# Calculated net spin moment per atom and band gap on the k-point mesh for crystals of three elements

This table gives computed net spin moment per atom and band gap on the k-point mesh for 7 crystals of three elements. The calculations used r2SCAN as implemented in VASP. The crystal structures were relaxed beforehand with PBE+U. Gaps under 0.1 eV are given as zero. The mean atomic mass follows from the composition. It is not an output of the calculations.

| crystal | structure | net moment per atom (μB) | gap on the k-point mesh (eV) | mean atomic mass (u) |
|---|---|---|---|---|
| Mn2Te3O9 | P6_3/m | 0.57 | 0.00 | 45.5 |
| VFe5O8 | C2/m | 0.33 | 0.00 | 32.7 |
| Sr2Ni2O5 | Pbam | 0.24 | 0.00 | 41.4 |
| BaV4O8 | C2/m | 0.14 | 0.00 | 36.1 |
| Na4Co2O5 | P2_1/c | 0.00 | 0.61 | 26.3 |
| Zn3Co2O5 | P-1 | 0.00 | 0.68 | 39.4 |
| NaNi3F7 | Imma | 0.00 | 1.33 | 30.2 |

In most cases, the crystals with a larger net spin moment per atom have a smaller band gap on the k-point mesh.